# Calculated densities of states near the Fermi level for crystals of space group P3m1 that contain selenium

The table below gives the densities of states near the Fermi level of 12 crystals of space group P3m1 that contain selenium, as calculated with LDA in SIESTA 5.4.2. All structures used here had first been relaxed with PBE+D3(BJ). The column with the mean atomic mass is given by the formula alone and is not a calculated result.

| crystal | DOS within 0.2 eV of the Fermi level (states/eV per atom) | mean atomic mass (u) |
|---|---|---|
| TaMoSe3S | 0.446 | 91 |
| Hf2TeSe2S | 0.195 | 112 |
| NbWTe2Se2 | 0.572 | 115 |
| NbWTeSe3 | 0.678 | 107 |
| NbMoSe3S | 0.474 | 76 |
| Nb2TeSe3 | 0.893 | 92 |
| TaNbSe2S2 | 0.869 | 83 |
| ZrWTe2Se2 | 0.464 | 115 |
| Ga2Ag2TeSe3 | 0.749 | 90 |
| HfTaSe2S2 | 0.466 | 97 |
| HfWSe2S2 | 0.169 | 97 |
| VMoSe3S | 0.408 | 69 |

The density of states near the Fermi level ranges from 0.169 states/eV per atom for HfWSe2S2 to 0.893 states/eV per atom for Nb2TeSe3. No clear relation between the density of states near the Fermi level and the mean atomic mass can be seen in this table. Similar values of density of states near the Fermi level, 0.474 states/eV per atom for NbMoSe3S and 0.466 states/eV per atom for HfTaSe2S2, go here with clearly different mean atomic masses: 76 u and 97 u.